Below are the bulk modulus and band gap of 10 crystals that contain oxygen. They were calculated with r2SCAN. The program was the unnamed code.

\begin{tabular}{lrrr}
\hline
crystal & structure & bulk modulus (GPa) & band gap (eV) \\
\hline
RuO2 & rutile & 280 & 0.0 \\
VO2 & rutile & 242 & 0.0 \\
BaNbO2N & P4/mmm & 191 & 0.2 \\
Sr2TaNO3 & Immm & 147 & 1.1 \\
InGaZnO4 & R3m & 181 & 1.8 \\
Ta2O5 & I4/mmm & 152 & 2.1 \\
CaTiO3 & Pnma & 191 & 2.8 \\
SrLaAlO4 & I4mm & 161 & 3.5 \\
BaScO2F & P4/mmm & 128 & 3.6 \\
SiO2 & Fd-3m & 158 & 6.0 \\
\hline
\end{tabular}

Crystals with a larger band gap mostly have a lower bulk modulus. Compare CaTiO3 with Sr2TaNO3. The band gap is larger for CaTiO3 (2.8 eV against 1.1 eV). The bulk modulus is higher for CaTiO3 (191 GPa against 147 GPa). This runs against the tendency. No crystal in the table has a bulk modulus above that of RuO2, which is 280 GPa. None has a bulk modulus below that of BaScO2F, which is 128 GPa.